Computed elastic constant C44, elastic constant C13 and volume per atom of crystals that contain aluminium

The table lists elastic constant C44, elastic constant C13 and volume per atom for 7 crystals that contain aluminium, all calculated with PET-OMat-S in UPET.

\begin{tabular}{lrrr}
\hline
crystal & C44 (GPa) & C13 (GPa) & volume per atom (Å³) \\
\hline
YAl8Co4 (I4/mmm) & 65.13 & 49.81 & 14.26 \\
Zr4ZnAlC2 (P-6m2) & 51.36 & 54.14 & 17.30 \\
Al5Au4Sn3 (P-42m) & 20.70 & 67.05 & 21.04 \\
YScAl2N4 (R3m) & 125.38 & 73.13 & 10.75 \\
Sc3AlInN5 (R3m) & 98.16 & 90.18 & 11.21 \\
AlCuIr2 (P3m1) & 74.51 & 117.46 & 13.94 \\
Al2Ni5Cu (I4/mmm) & 126.73 & 153.73 & 11.37 \\
\hline
\end{tabular}

On the whole, a higher elastic constant C44 went with a smaller volume per atom in this table. Al2Ni5Cu and YScAl2N4 did not fit the tendency. Al2Ni5Cu had the higher elastic constant C44, 126.73 GPa against 125.38 GPa, and still the larger volume per atom, 11.37 Å³ against 10.75 Å³. The volume per atom ranged from 10.75 Å³ for YScAl2N4 to 21.04 Å³ for Al5Au4Sn3.